I calculated the band gaps of 11 crystals that contain cadmium with PBE0@PBE in GPAW, and the table below lists the results. The structures are not relaxed at this level. I took them from an r2SCAN relaxation done beforehand. I took the mean atomic mass from the formula, not from the calculations.

```
crystal,structure,band gap (eV),mean atomic mass (u)
SrCd2As2,P-3m1,1.409,92
BaCd2As2,P-3m1,1.424,102
CaCdHg6S8,P-42m,1.665,101
BaCd2P2,P-3m1,2.021,85
MgZn2Cd3O6,P31m,2.474,49
Mg3Zn3Cd2Te8,Cmm2,2.927,95
MgCd5S6,Cm,3.078,65
Cd2Sn3O8,C2/m,3.536,55
CaZn6CdS8,P-42m,3.730,50
CdMoSnO6,P312,4.277,47
Ba2CdGe2O7,P-42_1m,5.355,54
```

Ba2CdGe2O7 has the largest band gap in the table (5.355 eV), and SrCd2As2 has the smallest band gap (1.409 eV). The band gap and the mean atomic mass tend to move in opposite directions in this table, although a few rows break the pattern. Compare Cd2Sn3O8 and MgZn2Cd3O6. The band gap of Cd2Sn3O8 is larger (3.536 eV against 2.474 eV), and still its mean atomic mass is higher (55 u against 49 u). I split the table: the 4 crystals that contain oxygen average 3.911 eV in band gap, the remaining ones 2.322 eV.